For 12 arsenic-doped crystals, the change in volume per atom, distance to the site's neighbours and substitution energy given here were calculated with r2SCAN, using the unnamed code.

<table>
<tr><th>crystal</th><th>crystal structure</th><th>defect</th><th>change in volume (%)</th><th>mean distance to neighbours (Å)</th><th>substitution energy (eV)</th></tr>
<tr><td>AlGaBi2</td><td>Cm</td><td>As-doped, cell of 24 atoms</td><td>−2.850</td><td>2.54</td><td>−0.821</td></tr>
<tr><td>CdHg2Te3</td><td>P3m1</td><td>As-doped, cell of 24 atoms</td><td>−2.302</td><td>2.58</td><td>1.022</td></tr>
<tr><td>Ga2Ag2Te3S</td><td>C2</td><td>As-doped, cell of 32 atoms</td><td>−1.623</td><td>2.52</td><td>0.980</td></tr>
<tr><td>Bi5Sb3</td><td>R3m</td><td>As-doped, cell of 32 atoms</td><td>−0.736</td><td>2.82</td><td>0.076</td></tr>
<tr><td>Ti4Co7Ge6</td><td>Im-3m</td><td>As-doped, cell of 34 atoms</td><td>0.067</td><td>2.34</td><td>−0.120</td></tr>
<tr><td>CdHgTeS</td><td>P-4m2</td><td>As-doped, cell of 32 atoms</td><td>0.278</td><td>2.58</td><td>1.456</td></tr>
<tr><td>Al5Mo</td><td>R-3c</td><td>As-doped, cell of 48 atoms</td><td>0.292</td><td>2.80</td><td>1.248</td></tr>
<tr><td>Ga2Ag2TeS3</td><td>C2</td><td>As-doped, cell of 32 atoms</td><td>0.655</td><td>2.48</td><td>1.692</td></tr>
<tr><td>GeSn</td><td>Imm2</td><td>As-doped, cell of 30 atoms</td><td>0.699</td><td>2.65</td><td>0.190</td></tr>
<tr><td>CoNiSi2</td><td>Pmc2_1</td><td>As-doped, cell of 32 atoms</td><td>0.824</td><td>2.43</td><td>0.541</td></tr>
<tr><td>In2Si2O7</td><td>Fd-3m</td><td>As-doped, cell of 44 atoms</td><td>5.181</td><td>2.36</td><td>9.571</td></tr>
<tr><td>Si2GeC</td><td>P6_3mc</td><td>As-doped, cell of 32 atoms</td><td>5.428</td><td>2.43</td><td>−0.466</td></tr>
</table>

Among these crystals, As-doped In2Si2O7 has the highest substitution energy, at 9.571 eV, and As-doped AlGaBi2 the lowest, at −0.821 eV. In this table, the substitution energy and the change in volume per atom show no clear relation to each other. Averaged over the 3 crystals that contain silicon, the substitution energy is 3.215 eV, compared with 0.636 eV for the rest. The defects are neutral, and their energies are given for atoms exchanged with the pure elements.